**Volume per atom and shear modulus of crystals of space group Amm2 that contain nitrogen**

Calculations with PBE in the unnamed plane-wave code gave the volume per atom and shear modulus listed here for 7 crystals of space group Amm2 that contain nitrogen.

```
crystal,volume per atom (Å³),shear modulus (GPa)
Sr4In2PN,30.5,14.4
BaCa3Zn2N4,18.2,29.6
TiPN3,13.0,62.5
Zr3TiN2,15.2,92.9
Ta6CN5,11.6,180.1
V2W5N7,9.9,195.5
VW2N3,9.8,203.4
```

Across the table, the shear modulus tends to be lower in crystals whose volume per atom is larger. Compare Zr3TiN2 and TiPN3: the volume per atom is 15.2 Å³ for Zr3TiN2 and 13.0 Å³ for TiPN3, while the shear modulus is 92.9 GPa and 62.5 GPa. So the crystal with the larger volume per atom here has the higher shear modulus. The largest volume per atom in the table belongs to Sr4In2PN, at 30.5 Å³, and the smallest to VW2N3, at 9.8 Å³.